Below are bulk modulus and formation energy for 11 crystals that contain strontium. All numbers come from MACE-MPA-0 calculations run in MACE.

```json
[
  {"crystal": "Sr4HfTiNb2O12", "structure": "I4/mmm", "bulk modulus (GPa)": 168.2, "formation energy (eV/atom)": -3.158},
  {"crystal": "Ba2SrPb3O9", "structure": "Pm", "bulk modulus (GPa)": 91.0, "formation energy (eV/atom)": -1.814},
  {"crystal": "NaSrIn3P4", "structure": "P-43m", "bulk modulus (GPa)": 46.9, "formation energy (eV/atom)": -0.309},
  {"crystal": "Sr4BiSb", "structure": "Cmcm", "bulk modulus (GPa)": 27.1, "formation energy (eV/atom)": -0.793},
  {"crystal": "Sr3CaMg8", "structure": "P3m1", "bulk modulus (GPa)": 25.6, "formation energy (eV/atom)": -0.102},
  {"crystal": "Ba2SrO3", "structure": "Cmcm", "bulk modulus (GPa)": 67.4, "formation energy (eV/atom)": -2.635},
  {"crystal": "BaSrTiRuO6", "structure": "P4/nmm", "bulk modulus (GPa)": 164.2, "formation energy (eV/atom)": -2.568},
  {"crystal": "BaSrZrTiO6", "structure": "Pmm2", "bulk modulus (GPa)": 125.8, "formation energy (eV/atom)": -3.309},
  {"crystal": "SrTi2SnO6", "structure": "Fm-3m", "bulk modulus (GPa)": 183.1, "formation energy (eV/atom)": -2.831},
  {"crystal": "BaSrRhO4", "structure": "I4mm", "bulk modulus (GPa)": 99.4, "formation energy (eV/atom)": -2.053},
  {"crystal": "SrAg4PbO4", "structure": "C2", "bulk modulus (GPa)": 35.1, "formation energy (eV/atom)": -0.950}
]
```

Of all entries, Sr3CaMg8 has the highest formation energy (−0.102 eV/atom) and BaSrZrTiO6 the lowest (−3.309 eV/atom). Broadly, where the bulk modulus is higher, the formation energy is lower. SrTi2SnO6 and BaSrZrTiO6 go against this: SrTi2SnO6 has the higher bulk modulus (183.1 GPa against 125.8 GPa), yet its formation energy is higher, −2.831 eV/atom against −3.309 eV/atom. Here too the tendency breaks down. With 99.4 GPa, BaSrRhO4 has a higher bulk modulus than Ba2SrO3 (67.4 GPa). Its formation energy of −2.053 eV/atom is nonetheless higher than the −2.635 eV/atom found for Ba2SrO3. Averaged over the 8 crystals that contain oxygen, the formation energy is −2.415 eV/atom, against −0.401 eV/atom for the rest.